Calculated effective hole mass, band gap and density of crystals that contain aluminium

The table below lists the effective hole mass, band gap and density of 14 crystals that contain aluminium, all calculated with PBEsol in VASP 6.6.1.

| crystal | structure | hole mass (mₑ) | band gap (eV) | density (g/cm³) |
|---|---|---|---|---|
| Al2BN3 | P6_3mc | 0.790 | 4.228 | 3.286 |
| Sc5Al2InN8 | I-4m2 | 2.248 | 2.329 | 3.926 |
| AlGaIn4N6 | P3 | 0.196 | 0.418 | 6.404 |
| Al4GaSb5 | R3m | 0.129 | 0.607 | 4.473 |
| AlIn2As2P | I-4m2 | 0.110 | 0.596 | 4.769 |
| AlN | rock salt | 0.577 | 4.545 | 4.114 |
| Al5InSbAs5 | Pm | 0.205 | 0.812 | 4.175 |
| Y3Al3Ga2N8 | Pm | 1.519 | 1.318 | 4.752 |
| Al3GaAs2P2 | P3m1 | 0.241 | 1.264 | 3.484 |
| YAl2Ga4InN8 | Pm | 0.861 | 1.447 | 5.447 |
| Al4GaP5 | Cm | 0.318 | 1.454 | 2.707 |
| AlIn4AsP4 | Cm | 0.147 | 0.727 | 4.586 |
| La2ScAlO6 | P-6m2 | 2.101 | 3.191 | 5.256 |
| YAl3N4 | P3m1 | 0.787 | 2.292 | 3.873 |

Of the crystals listed, AlN has the largest band gap, 4.545 eV, and AlGaIn4N6 the smallest, 0.418 eV. As a rule, though not always, a crystal with a larger effective hole mass also has a larger band gap. Y3Al3Ga2N8 and AlN go against this trend. Y3Al3Ga2N8 has the larger effective hole mass of the two (1.519 mₑ against 0.577 mₑ), yet its band gap, 1.318 eV, is smaller than that of AlN, 4.545 eV.